Point defects in crystals that contain phosphorus: distance to the site's neighbours and change in volume per atom

What we had here were 13 point defects in crystals that contain phosphorus, and for each of them we calculated the distance to the site's neighbours and change in volume per atom with GFN1-xTB, using tblite 0.8.0.

| crystal | crystal structure | defect | mean distance to neighbours (Å) | change in volume (%) |
|---|---|---|---|---|
| AlGa2In2P5 | Cm | Sn-doped, cell of 30 atoms | 2.579 | -0.7 |
| Al2Ga2As3P | P-4m2 | Si-doped, +0.5% biaxial strain in the (001) plane, cell of 32 atoms | 2.345 | -0.2 |
| AlInAsP | R3m | Mg-doped, −1.5% biaxial strain in the (0001) plane, cell of 28 atoms | 2.489 | 0.0 |
| Ga2InAs2P | P3m1 | 5.56% Si | 2.313 | 0.1 |
| Al2GaBP4 | Pm | As-doped, cell of 32 atoms | 2.082 | 0.1 |
| In5As4P | R3m | S-doped, cell of 30 atoms | 2.608 | 0.2 |
| Al2AsP | R3m | Se-doped, +1.5% biaxial strain in the (0001) plane, cell of 28 atoms | 2.527 | 0.8 |
| AlIn5P6 | P-4m2 | Zn-doped, cell of 48 atoms | 2.544 | 0.9 |
| Ga3InP4 | R3m | Cd-doped, +3% biaxial strain in the (0001) plane, cell of 32 atoms | 2.605 | 0.9 |
| Al2InAsP2 | P3m1 | Te-doped, cell of 54 atoms | 2.685 | 1.2 |
| Ga2In2AsP3 | R3m | Pb-doped, cell of 32 atoms | 2.634 | 1.4 |
| In5AsP4 | R3m | 25% S | 2.617 | 2.0 |
| Al5As3P2 | R3m | Te-doped, cell of 30 atoms | 2.626 | 4.0 |

For change in volume per atom, the range ran from -0.7 % for Sn-doped AlGa2In2P5 up to 4.0 % for Te-doped Al5As3P2. When we lined up distance to the site's neighbours against change in volume per atom, the crystals with a larger distance to the site's neighbours mostly had a larger change in volume per atom too, though not in every case. Take Sn-doped AlGa2In2P5 and Ga2InAs2P with 5.56% Si. Sn-doped AlGa2In2P5 had a larger distance to the site's neighbours (2.579 Å vs. 2.313 Å) but a smaller change in volume per atom (-0.7 % vs. 0.1 %), which went against the trend. With almost equal distances to the site's neighbours (2.608 Å for S-doped In5As4P, 2.626 Å for Te-doped Al5As3P2), the two still differed clearly in change in volume per atom, 0.2 % against 4.0 %.